### Minimum optical phonon frequency and shear modulus across crystals that contain vanadium

I calculated the minimum optical phonon frequency and shear modulus for 8 crystals that contain vanadium with SevenNet-0, using SevenNet 0.13.0, and put the results in the table below.

| crystal | min. optical phonon at Γ (cm⁻¹) | shear modulus (GPa) |
|---|---|---|
| Hf2TiVSi4 (Pm) | 81.32 | 56.94 |
| VMo2N3 (P-3m1) | 69.56 | 142.92 |
| V4AlTe8 (F-43m) | 58.82 | 13.78 |
| Nb2V3Mo (R-3m) | 53.18 | 37.92 |
| SrCaV2O6 (P4/mmm) | 51.57 | 51.60 |
| Ta3V2N5 (P-6m2) | 42.61 | 74.92 |
| La2VAlO6 (P4/mmm) | 11.69 | 62.71 |
| Zr2V (P-6m2) | −81.61 | 20.09 |

At the top end for shear modulus is VMo2N3 with 142.92 GPa. At the bottom is V4AlTe8 with 13.78 GPa. In this set, knowing the shear modulus doesn't tell you much about the minimum optical phonon frequency. One thing to keep in mind with these phonon frequencies: the negative ones stand for imaginary frequencies, which point to the structure being unstable in this form.